Calculated values of band gap, effective electron mass, effective hole mass and volume per atom for crystals of space group C2

Using the unnamed code with r2SCAN, I obtained the band gap, effective electron mass, effective hole mass and volume per atom of 13 crystals of space group C2, listed in the table below.

```
crystal,band gap (eV),electron mass (mₑ),hole mass (mₑ),volume per atom (Å³)
Y2TaNbO8,4.2,3.10,1.8,12.278
LuYSi2O7,5.4,0.52,2.6,12.772
Cd3Cu2Sn3O8,0.6,0.52,1.1,14.664
Mg2Cd3Sn3O8,1.1,1.04,0.9,14.845
SiGe2SnO8,3.7,0.53,3.2,15.160
Rb2Ag2SiGeO6,1.9,0.41,1.2,16.108
Zn2Sn2AsP3,1.0,0.08,0.2,23.238
Ga2CuAgTe2S2,0.8,0.12,0.3,24.191
NaLiIn4Ag2S8,1.6,0.22,0.7,24.728
Ga3In2As5,0.5,0.03,0.1,24.889
Al2Ag2TeSe3,1.7,0.16,0.4,26.066
GeSn3S8,2.5,0.40,0.7,27.781
Mg4CdHg5Te10,0.8,0.09,0.2,34.764
```

The volume per atom ranges from 12.278 Å³ for Y2TaNbO8 to 34.764 Å³ for Mg4CdHg5Te10. As a rule, though with some exceptions, I find a smaller effective electron mass for crystals whose volume per atom is larger. The tendency does not hold for GeSn3S8 and Zn2Sn2AsP3. The volume per atom of GeSn3S8 is larger (27.781 Å³, against 23.238 Å³ for Zn2Sn2AsP3). Its effective electron mass is larger (0.40 mₑ, against 0.08 mₑ). The 6 crystals that contain oxygen have a mean volume per atom of 14.305 Å³, compared with 26.522 Å³ for the others.